Volume per atom and density of crystals of space group P2_1/m

The table below lists the volume per atom and density of 7 crystals of space group P2_1/m, calculated with LDA in VASP. Mean atomic masses were not computed in this study but derived from the formulas.

```
crystal,volume per atom (Å³),density (g/cm³),mean atomic mass (u)
HfTe3,27.1,8.60,140.32
CaSb2,26.3,5.97,94.53
MoTe2,24.0,8.10,117.05
ZrSe3,22.1,6.15,82.03
Ga,17.4,6.65,69.72
AlAu,16.5,11.26,111.98
TiNi,12.9,6.88,53.28
```

At the two ends of the volume per atom range stand HfTe3, at the top with 27.1 Å³, and TiNi, at the bottom with 12.9 Å³. On the whole, the higher the mean atomic mass, the larger the volume per atom. Compare AlAu and ZrSe3. The mean atomic mass of AlAu (111.98 u) is higher than that of ZrSe3 (82.03 u), but the volume per atom of AlAu (16.5 Å³) is smaller than that of ZrSe3 (22.1 Å³).